# Calculated volume per atom, Poisson's ratio and Young's modulus for crystals that contain fluorine

None of the numbers in this table were measured. They are the volume per atom, Poisson's ratio and Young's modulus of 15 crystals that contain fluorine, computed with PET-OMat-S+D3(BJ) in UPET.

\begin{tabular}{lrrr}
\hline
crystal & volume per atom (Å³) & Poisson's ratio & Young's modulus (GPa) \\
\hline
AlF3 (R-3c) & 11.0 & -0.0199 & 121.99 \\
GaF3 (R-3c) & 11.9 & 0.1229 & 96.12 \\
TaF5 (I4/m) & 14.7 & 0.1976 & 43.84 \\
NbF5 (I4/m) & 14.9 & 0.2177 & 37.03 \\
AsF5 (I4/m) & 13.7 & 0.2220 & 31.74 \\
K4Mg3NiF12 (Im-3m) & 13.0 & 0.2451 & 112.30 \\
K4MgNi3F12 (Im-3m) & 13.1 & 0.2677 & 108.85 \\
K2MgFeF6 (C2/m) & 13.8 & 0.2792 & 77.06 \\
RbMnF3 (cubic perovskite) & 15.7 & 0.2884 & 78.08 \\
K2MgMnF6 (C2/m) & 14.1 & 0.2895 & 70.85 \\
KMnF3 (cubic perovskite) & 15.2 & 0.3019 & 76.89 \\
K2MgSnF6 (C2/m) & 15.7 & 0.3140 & 52.34 \\
Cs2MnH3F3 (Fmm2) & 19.5 & 0.3429 & 14.43 \\
CsF (CsCl type) & 24.4 & 0.3473 & 25.31 \\
K2InAgF6 (Fm-3m) & 17.8 & 0.4091 & 25.23 \\
\hline
\end{tabular}

Crystals with a larger volume per atom tend to have a higher Poisson's ratio as well. One exception is TaF5. Its volume per atom of 14.7 Å³ is larger than the 13.1 Å³ of K4MgNi3F12, but its Poisson's ratio, at 0.1976, is lower than that of K4MgNi3F12, at 0.2677.